## Calculated substitution energy and density of states near the Fermi level for silver-doped crystals

The following table gives substitution energy and density of states near the Fermi level for 13 silver-doped crystals, as calculated by VASP at the PBEsol level.

```
crystal   crystal structure                      defect  substitution energy (eV)  DOS within 0.4 eV of the Fermi level (states/eV per atom)
CuAuSn2                P3m1  Ag-doped, cell of 36 atoms                     0.201                                                      0.327
CaPd5                P6/mmm  Ag-doped, cell of 36 atoms                     0.220                                                      0.802
Cu3Pt            Cu3Au type  Ag-doped, cell of 32 atoms                     0.536                                                      0.399
Au2PdSn3               R-3c  Ag-doped, cell of 24 atoms                     1.030                                                      0.358
InNi                 P6/mmm  Ag-doped, cell of 36 atoms                     1.617                                                      0.577
GaNiPdAs             Pmn2_1  Ag-doped, cell of 32 atoms                     1.425                                                      0.351
PtIrMo6                Pm-3  Ag-doped, cell of 32 atoms                     1.929                                                      1.034
Ni5Pd                  C2/m  Ag-doped, cell of 36 atoms                     0.722                                                      1.488
TlCu2Te2             I4/mmm  Ag-doped, cell of 25 atoms                     0.164                                                      0.351
Ir3Mo              P6_3/mmc  Ag-doped, cell of 24 atoms                     2.080                                                      0.662
PdTe              NiAs type  Ag-doped, cell of 32 atoms                     0.751                                                      0.495
Zr3Au                 Pm-3n  Ag-doped, cell of 32 atoms                     1.352                                                      0.976
NiB                    Cmcm  Ag-doped, cell of 24 atoms                     3.103                                                      0.336
```

- Substitution energy and density of states near the Fermi level show no clear relation in this table.
- Crystals that contain copper (3 entries) have a mean substitution energy of 0.300 eV, the others one of 1.423 eV.
- Of all entries, Ag-doped NiB has the highest substitution energy, at 3.103 eV, and Ag-doped TlCu2Te2 the lowest, at 0.164 eV.

Each defect is neutral, and its energy is computed for atoms exchanged with the pure elements.